Crystals of four elements and their calculated mean nearest-neighbour distance and degree of spin polarisation near the Fermi level

Calculations with PBEsol in VASP 6.6.1 supply the mean nearest-neighbour distance and degree of spin polarisation near the Fermi level of the 15 crystals of four elements shown below. The values of mean atomic mass are taken from the formula of each crystal and were not calculated.

<table>
<tr><th>crystal</th><th>structure</th><th>mean atomic mass (u)</th><th>mean nearest-neighbour distance (Å)</th><th>degree of spin polarisation (%)</th></tr>
<tr><td>Ca2CeWS6</td><td>P4/mmm</td><td>60</td><td>2.5819</td><td>11</td></tr>
<tr><td>Fe5Co3NiPt</td><td>Amm2</td><td>71</td><td>2.4664</td><td>36</td></tr>
<tr><td>MnNi5PdPt</td><td>Pmmm</td><td>81</td><td>2.4906</td><td>40</td></tr>
<tr><td>BaMgIrO4</td><td>I4mm</td><td>60</td><td>2.0432</td><td>41</td></tr>
<tr><td>Co3PtRu2Si3</td><td>Amm2</td><td>73</td><td>2.3571</td><td>49</td></tr>
<tr><td>Mn2Fe3Ni3Pd2</td><td>P4mm</td><td>67</td><td>2.5281</td><td>50</td></tr>
<tr><td>Co3NiCu3Hg</td><td>P-6m2</td><td>78</td><td>2.4786</td><td>58</td></tr>
<tr><td>Fe5Co2NiPd2</td><td>Amm2</td><td>67</td><td>2.4266</td><td>63</td></tr>
<tr><td>RuSnPb2O6</td><td>C2/m</td><td>73</td><td>2.1099</td><td>93</td></tr>
<tr><td>Sr2CdOsO6</td><td>Fm-3m</td><td>57</td><td>2.1365</td><td>94</td></tr>
<tr><td>ScFe2BiO6</td><td>R3</td><td>46</td><td>1.9829</td><td>100</td></tr>
<tr><td>ZnCuSi2O6</td><td>R3</td><td>28</td><td>1.8183</td><td>100</td></tr>
<tr><td>CaLa2CrO6</td><td>R-3</td><td>47</td><td>2.0363</td><td>100</td></tr>
<tr><td>Sr2CrGeO6</td><td>Fm-3m</td><td>40</td><td>2.0551</td><td>100</td></tr>
<tr><td>KLiVF6</td><td>F-43m</td><td>23</td><td>1.9757</td><td>100</td></tr>
</table>

Taking separately the 7 crystals that contain oxygen, one obtains a mean degree of spin polarisation near the Fermi level of 90 %. The remaining crystals give 51 %. As a rule, the degree of spin polarisation near the Fermi level and the mean nearest-neighbour distance move in opposite directions in this table, although individual crystals may depart from this. Compare Fe5Co2NiPd2 and BaMgIrO4: the degree of spin polarisation near the Fermi level is higher for Fe5Co2NiPd2 (63 % against 41 %), whereas the mean nearest-neighbour distance of Fe5Co2NiPd2 is larger (2.4266 Å against 2.0432 Å). This does not follow the tendency.